### Calculated longitudinal speed of sound, electronic permittivity, formation energy and Poisson's ratio for crystals that contain fluorine

Below are 6 crystals that contain fluorine. For each one, the table gives longitudinal speed of sound, electronic permittivity, formation energy and Poisson's ratio. The values come from PBE calculations in Quantum ESPRESSO 7.5.

| crystal | structure | longitudinal speed of sound (km/s) | electronic relative permittivity | formation energy (eV/atom) | Poisson's ratio |
|---|---|---|---|---|---|
| AgHF2 | R-3m | 3.27 | 2.333 | -1.305 | 0.4353 |
| AgBF4 | Cmcm | 3.01 | 2.096 | -2.289 | 0.3863 |
| CdPb3F8 | Pm-3m | 3.72 | 3.245 | -2.321 | 0.3650 |
| CsNa3F4 | Pm-3m | 4.13 | 2.036 | -2.461 | 0.2798 |
| Cs2SiF6 | Fm-3m | 2.55 | 1.960 | -3.159 | 0.3267 |
| RbKMg2F6 | Fm-3m | 5.91 | 2.127 | -3.259 | 0.2356 |

There is a tendency here. A higher Poisson's ratio mostly means a higher formation energy. Cs2SiF6 and CsNa3F4 are one exception. The Poisson's ratio of Cs2SiF6 is higher (0.3267 against 0.2798). But its formation energy is lower (-3.159 eV/atom against -2.461 eV/atom). The formation energy ranges from -3.259 eV/atom for RbKMg2F6 to -1.305 eV/atom for AgHF2.